### Calculated values of formation energy, density and lattice parameter a for crystals of space group Pm-3m

The table lists 8 crystals of space group Pm-3m together with their formation energy, density and lattice parameter a, calculated with BLYP in SIESTA 5.4.2.

| crystal | formation energy (eV/atom) | density (g/cm³) | a (Å) |
|---|---|---|---|
| Ba3MgO | -1.162 | 4.10 | 5.68 |
| Sr3MgO | -1.227 | 3.28 | 5.36 |
| Ca3MgO | -1.290 | 2.13 | 5.00 |
| ZnCd3N | 0.395 | 6.85 | 4.66 |
| Mg3ZnN | -0.529 | 3.13 | 4.32 |
| PdCu3N | 0.033 | 8.36 | 3.95 |
| Cu3RhN | 0.260 | 8.42 | 3.93 |
| ZnNi3N | -0.209 | 7.66 | 3.81 |

With respect to the density, the extremes are Cu3RhN at 8.42 g/cm³ and Ca3MgO at 2.13 g/cm³. Crystals with a higher formation energy tend to have a higher density as well.

The tendency does not hold for ZnCd3N and PdCu3N. With a formation energy of 0.395 eV/atom, ZnCd3N exceeds PdCu3N (0.033 eV/atom), but the density of ZnCd3N, 6.85 g/cm³, is lower than that of PdCu3N, 8.36 g/cm³. The mean density is 3.16 g/cm³ over the 4 crystals that contain magnesium and 7.82 g/cm³ over the remaining ones.